In this exercise we look at 6 sheets that contain titanium. Their density of states near the Fermi level and work function were calculated with PBE, using GPAW 26.7.0, and are listed in the table. The crystal structures were relaxed beforehand with PBE+D3(BJ), a different method from the one used for these values.

```
crystal,form,DOS within 0.2 eV of the Fermi level (states/eV per atom),work function (eV)
ZrTiSn2Se8,single layer,0.22,5.59
TiSnSe3S,3 layers,0.22,5.70
TiSbTe2Se2,2 layers,0.35,5.11
TiSnSe4,2 layers,0.22,5.64
TiSn2Se6,2 layers,0.25,5.54
TiSe2,2 layers,0.28,5.36
```

TiSnSe3S has the largest work function in the table, 5.70 eV, and TiSbTe2Se2 the smallest, 5.11 eV. In most cases, a crystal with a higher density of states near the Fermi level has a smaller work function.